The Poisson's ratio and effective electron mass given here for 20 crystals that contain cadmium are computed values. They come from PBE calculations carried out with VASP. Unlike the other columns, the mean atomic mass is not computed. It is fixed by the composition.

| crystal | Poisson's ratio | electron mass (mₑ) | mean atomic mass (u) |
|---|---|---|---|
| ZnCd3Te2Se2 (Fmm2) | 0.3297 | 0.052 | 101.97 |
| ZnCd2Te2Se (P3m1) | 0.3243 | 0.052 | 104.06 |
| Zn2Cd2Te2SeS (Pmm2) | 0.3210 | 0.070 | 90.23 |
| MgCd3Te2Se2 (P3m1) | 0.3431 | 0.083 | 96.83 |
| MgZn2CdTe4 (P3m1) | 0.3169 | 0.088 | 97.23 |
| MgZnCd2Te4 (Cm) | 0.3233 | 0.091 | 103.11 |
| Zn2Cd2HgS5 (R3m) | 0.3394 | 0.103 | 71.65 |
| MgZnCdSe3 (P3m1) | 0.3337 | 0.106 | 73.17 |
| ZnCd3SeS3 (P3m1) | 0.3446 | 0.107 | 72.22 |
| CdSb2 (Pna2_1) | 0.3032 | 0.113 | 118.64 |
| GaInCdSe4 (I-4) | 0.2524 | 0.123 | 87.55 |
| Zn5CdSe2S4 (P3m1) | 0.3090 | 0.132 | 60.46 |
| Be2Cd2TeSe3 (Pmm2) | 0.2995 | 0.133 | 75.92 |
| Mg4CdSe5 (R3m) | 0.3419 | 0.168 | 60.45 |
| ZnBeCdS3 (P3m1) | 0.3155 | 0.201 | 47.16 |
| Lu2CdS4 (spinel) | 0.3341 | 0.220 | 84.37 |
| Mg2ZnCdO4 (R3m) | 0.2924 | 0.240 | 36.30 |
| MgCdPCl (Pmm2) | 0.3103 | 0.247 | 50.78 |
| Li2CdCl4 (spinel) | 0.3459 | 0.420 | 38.30 |
| CdPdO2 (Pmna) | 0.4117 | 0.555 | 62.71 |

The Poisson's ratio of CdPdO2 is the highest in this set, at 0.4117. At the other end, GaInCdSe4 has a Poisson's ratio of 0.2524. Within this set, the Poisson's ratio does not follow the mean atomic mass in any evident way.